## Minimum optical phonon frequency and volume per atom of crystals that contain selenium: Calculated Values

This table covers 7 crystals that contain selenium. Their minimum optical phonon frequency and volume per atom come from MACE-MPA-0+D3(BJ) calculations run in MACE.

```
crystal      structure  min. optical phonon at Γ (cm⁻¹)  volume per atom (Å³)
LiSbSe2             Cm                               58                  22.7
Hf2Se3S             Pm                               54                  23.3
ZnCdSeS           P3m1                               41                  24.1
SnSe2        CdI2 type                              117                  25.8
Cd3Hg2SeS4         R3m                               17                  26.3
Zn3Hg3Te5Se       P3m1                               18                  30.9
In2TeSe          P-6m2                               16                  32.4
```

In most pairs, the crystal with the higher minimum optical phonon frequency has the smaller volume per atom. The tendency fails for SnSe2 and Hf2Se3S. Although SnSe2 has the higher minimum optical phonon frequency, 117 cm⁻¹ against 54 cm⁻¹, its volume per atom of 25.8 Å³ is larger than the 23.3 Å³ of Hf2Se3S. Of all entries, In2TeSe reaches the largest volume per atom (32.4 Å³) and LiSbSe2 the smallest (22.7 Å³).